**Point defects in crystals that contain lithium and their gap between filled and empty levels and maximum atomic spin moment**

We calculated the gap between filled and empty levels and maximum atomic spin moment of 11 point defects in crystals that contain lithium with HSE06, using the unnamed plane-wave code, and the results are collected in the table. The structures used here were not relaxed with the same method. They had been relaxed earlier with r2SCAN.

| crystal | crystal structure | defect | gap between filled and empty levels (eV) | max. spin moment of an atom (μB) |
|---|---|---|---|---|
| LiLa2FeO6 | R-3 | O interstitial, cell of 41 atoms | 2.41 | 2.72 |
| Li2TiF6 | P4_2/mnm | Fe-doped, cell of 36 atoms | 2.16 | 3.29 |
| LiNbO3 | R3c | Y-doped, cell of 40 atoms | 2.05 | 0.79 |
| LiCr3O8 | Pnnm | O vacancy (site 1 of 3), cell of 47 atoms | 1.90 | 2.39 |
| KLi4NbO5 | P-1 | Li-on-Nb antisite, cell of 44 atoms | 1.33 | 0.76 |
| LiAuF6 | R-3 | Ni-doped, cell of 32 atoms | 1.31 | 0.74 |
| LiGe2N3 | Cmc2_1 | Ge vacancy, cell of 35 atoms | 0.92 | 1.18 |
| Li2O | antifluorite | 6.25% Cd | 0.47 | 0.11 |
| Na3LiAl4O8 | C2 | Na vacancy (site 2 of 2), cell of 31 atoms | 0.14 | 0.23 |
| Li3N | P6/mmm | C-doped, cell of 32 atoms | 0.00 | 0.46 |
| Li2Se | antifluorite | As-doped, cell of 48 atoms | 0.00 | 0.33 |

There is a tendency here: where the maximum atomic spin moment is larger, the gap between filled and empty levels is mostly larger as well. C-doped Li3N does not fit this tendency: its maximum atomic spin moment is larger than that of Li2O with 6.25% Cd (0.46 μB against 0.11 μB), yet its gap between filled and empty levels is smaller (0.00 eV against 0.47 eV). Another case runs against the tendency. The Ge vacancy in LiGe2N3 has a larger maximum atomic spin moment than the Li-on-Nb antisite in KLi4NbO5, 1.18 μB compared with 0.76 μB, but its gap between filled and empty levels of 0.92 eV is smaller than the 1.33 eV found for the Li-on-Nb antisite in KLi4NbO5.